We calculated the surface energy, electron affinity and minimum direct gap of 7 films that contain oxygen with WC. The runs were done in SIESTA. The table shows the results.

```
crystal         crystal structure    film  surface energy (J/m²)  electron affinity (eV)  minimum direct gap (eV)
K2HBrO(100)                P2_1/m   6.3 Å                  0.212                   0.476                    3.804
LaVO4(100)               I4_1/amd   3.8 Å                  0.539                   3.270                    3.562
PbCO3(010)                   Pnma   7.7 Å                  0.557                   3.257                    3.330
LaNbO4(001)                I4_1/a   5.7 Å                  0.736                   2.616                    4.006
YVO4(110)                I4_1/amd   5.0 Å                  0.842                   4.231                    3.100
SnSiO4(010)                  Cmmm  12.9 Å                  1.252                   6.223                    1.226
Y2Si3N4O3(100)            P-42_1m   7.6 Å                  2.674                   2.924                    1.437
```

The largest value of the minimum direct gap is 4.006 eV, for LaNbO4(001). The smallest is 1.226 eV, for SnSiO4(010). Crystals with a higher surface energy mostly have a smaller minimum direct gap. The tendency does not hold for LaNbO4(001) and LaVO4(100). The surface energy of LaNbO4(001) is higher (0.736 J/m², against 0.539 J/m² for LaVO4(100)). Its minimum direct gap is larger (4.006 eV, against 3.562 eV).